**A table of computed Debye temperature and elastic constant C33 for crystals of three elements**

Computed values of the Debye temperature and elastic constant C33 are given for 19 crystals of three elements. We used PBEsol within ABINIT.

```
crystal,elastic Debye temperature (K),C33 (GPa)
K3I2Cl (P-3m1),153.3,19.67
MgHgSe2 (P-4m2),175.7,55.58
AlGa2N3 (P-3m1),817.1,563.93
MgZnSe2 (P3m1),245.3,95.94
MgGeO2 (R-3m),541.8,276.11
SnPbO3 (R-3),224.0,14.96
HgAl2Se4 (I-4),219.7,53.93
Ga2InP3 (I-4m2),372.7,120.43
CaPbF4 (R-3m),294.6,121.60
ZnSnSb2 (I-42d),214.8,70.29
Sc2AlN3 (P-3m1),920.2,485.55
ZnSnAs2 (I-42d),273.8,92.16
Ga2InN3 (I-4m2),508.6,237.98
MgZnSe2 (P-4m2),252.0,74.49
YGaN2 (P3m1),364.0,178.56
Nb2PbO6 (P-31m),356.6,98.18
Ta2PbO6 (P-31m),314.6,99.60
AlInO3 (R-3c),550.9,305.18
YScN2 (P3m1),457.8,198.55
```

In most cases, the crystals with a higher elastic constant C33 also have a higher Debye temperature. The trend does not hold for MgHgSe2 and SnPbO3. MgHgSe2 has an elastic constant C33 of 55.58 GPa, which is higher than the 14.96 GPa of SnPbO3. Its Debye temperature of 175.7 K is still lower than the 224.0 K of SnPbO3.

The trend likewise fails for CaPbF4 and Nb2PbO6. With 121.60 GPa against 98.18 GPa, CaPbF4 has the higher elastic constant C33. The Debye temperature of CaPbF4 (294.6 K) is still lower than that of Nb2PbO6 (356.6 K). The elastic constant C33 spans from 14.96 GPa for SnPbO3 to 563.93 GPa for AlGa2N3.